Zinc-doped crystals that contain oxygen: gap between filled and empty levels, change in volume per atom and distance to the site's neighbours

This table gives calculated values of the gap between filled and empty levels, change in volume per atom and distance to the site's neighbours for 6 zinc-doped crystals that contain oxygen. The calculations used PBE as implemented in VASP.

```
crystal,crystal structure,defect,gap between filled and empty levels (eV),change in volume (%),mean distance to neighbours (Å)
CrAgO2,R-3m,"Zn-doped, cell of 28 atoms",0.101,-0.565,2.16
InHO2,Pmn2_1,"Zn-doped, cell of 32 atoms",0.000,-1.705,2.15
GaInCu2O4,P-3m1,"Zn-doped, cell of 32 atoms",0.000,0.926,2.17
MgAlInO4,R3m,"Zn-doped, cell of 28 atoms",2.200,0.244,2.00
CdSiO3,R32,"Zn-doped, cell of 40 atoms",1.664,-1.050,1.92
Na2TaNbO6,R3,"Zn-doped, cell of 30 atoms",0.000,-1.948,2.38
```

The gap between filled and empty levels and the distance to the site's neighbours broadly move in opposite directions: where the gap between filled and empty levels is larger, the distance to the site's neighbours is mostly smaller. One counterexample is Zn-doped CrAgO2, whose gap between filled and empty levels of 0.101 eV is larger than that of Zn-doped InHO2 (0.000 eV), although its distance to the site's neighbours, 2.16 Å, is larger than the 2.15 Å of Zn-doped InHO2.